This table lists 12 crystals that contain oxygen together with their density and volume per atom, each computed with BLYP+U as implemented in VASP.

| crystal | structure | density (g/cm³) | volume per atom (Å³) |
|---|---|---|---|
| WO3 | ReO3 type | 6.68 | 14.4 |
| MoO3 | ReO3 type | 4.19 | 14.3 |
| ReO3 | ReO3 type | 6.93 | 14.0 |
| Hf4C3O | Cmmm | 12.42 | 12.8 |
| Li2TaNbO6 | P4/m | 5.30 | 12.0 |
| Li2TaSbO6 | P4/m | 5.79 | 11.8 |
| Ti2O3 | R-3c | 4.26 | 11.2 |
| Li2TaVO6 | P4/m | 5.14 | 11.0 |
| Li2TaAsO6 | P4/m | 5.62 | 10.8 |
| TiAlO3 | R3c | 4.03 | 10.1 |
| TiAl3O6 | R3 | 3.90 | 9.6 |
| Al2O3 | R-3c | 3.80 | 8.9 |

Across the table, the volume per atom spans from 8.9 Å³ in Al2O3 up to 14.4 Å³ in WO3. In broad terms, the density tends to be higher where the volume per atom is larger. Comparing MoO3 with Li2TaSbO6 illustrates a departure from the trend. With a volume per atom of 14.3 Å³ against 11.8 Å³, MoO3 might be expected to follow the pattern, yet its density of 4.19 g/cm³ is lower than the 5.79 g/cm³ found for Li2TaSbO6. The density follows from the mean atomic mass and the volume per atom: their quotient, in u/Å³, multiplied by 1.6605 gives the value in g/cm³. The 3 crystals that contain aluminium have a mean volume per atom of 9.5 Å³, compared with 12.5 Å³ for the remainder.